# Crystals of space group Fm-3m that contain tungsten compared by volume per atom and density

The table lists the volume per atom and density of 10 crystals of space group Fm-3m that contain tungsten, calculated with PBE in VASP. Unlike the calculated properties, the mean atomic mass requires nothing beyond the formula.

| crystal | volume per atom (Å³) | density (g/cm³) | mean atomic mass (u) |
|---|---|---|---|
| W3Mo | 16.1 | 16.70 | 161.87 |
| ScW3 | 17.0 | 14.57 | 149.12 |
| W3Si | 15.3 | 15.77 | 144.90 |
| LiW6S | 15.5 | 15.32 | 142.75 |
| K3W | 40.0 | 3.12 | 75.28 |
| Al3W | 15.5 | 7.10 | 66.20 |
| Ti7W | 27.3 | 3.94 | 64.86 |
| InW2O6 | 13.4 | 7.97 | 64.28 |
| Al6W | 17.2 | 4.76 | 49.39 |
| Y2WC6 | 18.2 | 4.38 | 48.19 |

There is a general tendency for the volume per atom to be smaller where the density is higher. The tendency does not hold for W3Mo and InW2O6. The density of W3Mo, 16.70 g/cm³, is higher than that of InW2O6, 7.97 g/cm³, but its volume per atom, 16.1 Å³, is larger than the 13.4 Å³ of InW2O6. Although the atoms of W3Mo take up more room than those of InW2O6, W3Mo is the denser of the two. Its atoms are heavier on average, at 161.87 u compared with 64.28 u. Since density is mean atomic mass over volume per atom, this difference in mass decides the result. K3W has the largest volume per atom in the table (40.0 Å³). The smallest volume per atom is found for InW2O6 (13.4 Å³). Measured volumes are usually slightly smaller than those from PBE, so the calculated densities are slightly low.